# Crystals of space group Imma that contain fluorine: formation energy, band gap on the k-point mesh and lattice parameter a

The rows hold 7 crystals of space group Imma that contain fluorine. Their formation energy, band gap on the k-point mesh and lattice parameter a are calculated values, obtained with PBE+U in VASP 6.6.1. Zero stands for any gap under 0.1 eV. Mean atomic mass comes from the formula alone, not from the calculations.

```json
[
  {"crystal": "K2MnNiF7", "formation energy (eV/atom)": -2.82, "mean atomic mass (u)": 29.53, "gap on the k-point mesh (eV)": 1.7, "a (Å)": 7.67},
  {"crystal": "KNaMn2F7", "formation energy (eV/atom)": -2.95, "mean atomic mass (u)": 27.72, "gap on the k-point mesh (eV)": 0.6, "a (Å)": 7.54},
  {"crystal": "Na2MnNiF7", "formation energy (eV/atom)": -2.77, "mean atomic mass (u)": 26.60, "gap on the k-point mesh (eV)": 1.5, "a (Å)": 7.40},
  {"crystal": "CaLiFe2F7", "formation energy (eV/atom)": -3.10, "mean atomic mass (u)": 26.52, "gap on the k-point mesh (eV)": 3.4, "a (Å)": 7.35},
  {"crystal": "Na2AlNiF7", "formation energy (eV/atom)": -3.19, "mean atomic mass (u)": 24.06, "gap on the k-point mesh (eV)": 5.7, "a (Å)": 7.15},
  {"crystal": "Li2VZnF7", "formation energy (eV/atom)": -2.97, "mean atomic mass (u)": 23.93, "gap on the k-point mesh (eV)": 2.4, "a (Å)": 7.44},
  {"crystal": "Li2MnNiF7", "formation energy (eV/atom)": -2.74, "mean atomic mass (u)": 23.68, "gap on the k-point mesh (eV)": 1.5, "a (Å)": 7.16}
]
```

Crystals with a higher mean atomic mass tend to have a larger lattice parameter a. CaLiFe2F7 breaks the tendency. With 26.52 u, its mean atomic mass is higher than the 23.93 u of Li2VZnF7. Its lattice parameter a of 7.35 Å is smaller than the 7.44 Å of Li2VZnF7. Down one group of the periodic table: Li2MnNiF7 7.16 Å, Na2MnNiF7 7.40 Å, K2MnNiF7 7.67 Å. The lattice parameter a rises at each step.